Calculations with MACE-MPA-0 in MACE give the transverse speed of sound and bulk modulus of the 11 crystals that contain strontium listed below. Mean atomic masses are given by the formula of each crystal and are not results of the calculations.

| crystal | structure | transverse speed of sound (km/s) | bulk modulus (GPa) | mean atomic mass (u) |
|---|---|---|---|---|
| Sr2MnAlO5F | Pmmm | 4.33 | 132.29 | 35.6 |
| BaSr2Ti3O9 | P3m1 | 3.36 | 121.05 | 40.0 |
| BaSrCu6O8 | Immm | 2.66 | 73.74 | 45.9 |
| Sr2CuTeO6 | Fm-3m | 2.77 | 116.05 | 46.2 |
| Sr2HfTiO6 | Amm2 | 3.58 | 134.20 | 49.8 |
| Sr2TiIrO6 | P4/mmm | 3.31 | 171.24 | 51.1 |
| Ba2SrZr3O9 | P4/mmm | 3.88 | 151.71 | 52.0 |
| BaSrZrSnO6 | P4/nmm | 3.73 | 141.97 | 53.1 |
| SrCo2AsP | Pmmn | 2.49 | 86.90 | 62.3 |
| SrSn2PbO6 | Pmm2 | 3.11 | 119.07 | 62.8 |
| SrI2 | fluorite | 1.03 | 24.47 | 113.8 |

Of all entries, Sr2TiIrO6 shows the highest bulk modulus and SrI2 the lowest bulk modulus. As a rule, though not without exceptions, a higher bulk modulus goes with a higher transverse speed of sound in this table. The tendency does not hold for Sr2TiIrO6 and Sr2MnAlO5F. The bulk modulus of Sr2TiIrO6 is higher (171.24 GPa against 132.29 GPa), but its transverse speed of sound is lower (3.31 km/s against 4.33 km/s). Averaged over the 3 crystals that contain titanium, the bulk modulus is 142.16 GPa. For the remaining crystals it is 105.78 GPa.